For 12 crystals of space group I-4m2 that contain selenium I calculated the elastic constant C44, elastic constant C12, Poisson's ratio and lattice parameter a with PET-MAD-S 1.6, using UPET 0.3.1. The results are in the table. I keep in mind that calculations like these say nothing about whether each crystal can be made, and some exist only on paper.

| crystal | C44 (GPa) | C12 (GPa) | Poisson's ratio | a (Å) |
|---|---|---|---|---|
| MgCd4Te3Se2 | 20.0 | 25 | 0.349 | 4.498 |
| MgHg4Te3Se2 | 20.0 | 25 | 0.358 | 4.516 |
| MgCu2SeS2 | 21.7 | 48 | 0.388 | 3.821 |
| Hg5TeSe4 | 19.6 | 26 | 0.371 | 4.449 |
| Mg5TeSe4 | 24.5 | 24 | 0.332 | 4.284 |
| Be2Cd3Se4S | 26.5 | 30 | 0.324 | 3.935 |
| Hg3SeS2 | 19.6 | 33 | 0.387 | 4.262 |
| Cd4HgSe5 | 21.2 | 30 | 0.361 | 4.351 |
| Zn5TeSe2S2 | 41.4 | 29 | 0.290 | 4.002 |
| MgZn4Te3Se2 | 32.2 | 22 | 0.293 | 4.238 |
| Cd5TeSe4 | 22.1 | 26 | 0.345 | 4.403 |
| ZnCd2Se3 | 26.9 | 28 | 0.331 | 4.203 |

On the whole, the Poisson's ratio is lower where the elastic constant C44 is higher. MgCu2SeS2 and MgCd4Te3Se2 go against this. MgCu2SeS2 has the higher elastic constant C44 of the two, 21.7 GPa compared with 20.0 GPa, but its Poisson's ratio, 0.388, is higher than the 0.349 of MgCd4Te3Se2.